## Table of bulk modulus, lattice parameter b, lattice parameter a and shear modulus for crystals of space group Cmme that contain silicon

Below are the bulk modulus, lattice parameter b, lattice parameter a and shear modulus of 7 crystals of space group Cmme that contain silicon, all calculated with PET-OMat-S in UPET.

```
crystal    bulk modulus (GPa)    b (Å)   a (Å)  shear modulus (GPa)
HfCoPdSi2              169.99  10.1033  5.3736                   71
HfCoPtSi2              183.30  10.0934  5.3918                   79
HfCoNiSi2              178.83   9.7521  5.2683                   80
HfCoRuSi2              186.30   9.4879  5.5717                   82
HfCoIrSi2              195.40   9.6987  5.5168                   91
VMoSi4                 186.65   7.8414  4.5072                  140
WMoSi4                 208.73   7.8728  4.5579                  159
```

On the whole, the lattice parameter b falls as the shear modulus rises in this table. Against this, HfCoIrSi2 has a higher shear modulus than HfCoRuSi2 (91 GPa against 82 GPa), while its lattice parameter b is larger: 9.6987 Å against 9.4879 Å.

Calculations of this kind don't show whether all of these crystals can actually be made, and some of them exist only on paper.